Table of band gap and maximum atomic spin moment for crystals that contain hydrogen

For 6 crystals that contain hydrogen, the band gap and maximum atomic spin moment given here come from revTPSS calculations run in VASP 6.6.1. The geometries were relaxed with r2SCAN prior to these calculations. Unlike the other columns, the mean atomic mass follows directly from the formula.

```
crystal,mean atomic mass (u),band gap (eV),max. spin moment of an atom (μB)
FeHSeO (Pm),38,0.00,3.584
CoPtH6 (R-3),33,0.00,0.910
MnH4Br2O2 (C2/m),28,2.12,4.450
MnH4BrClO2 (Cm),23,2.18,4.458
MnHO2 (Cmcm),22,0.00,3.789
MnH4Cl2O2 (C2/m),18,2.17,4.464
```

Where the maximum atomic spin moment is larger, the band gap is mostly larger too. MnH4Cl2O2 and MnH4BrClO2 go against this tendency: MnH4Cl2O2 has the larger maximum atomic spin moment (4.464 μB against 4.458 μB), yet its band gap is smaller (2.17 eV against 2.18 eV).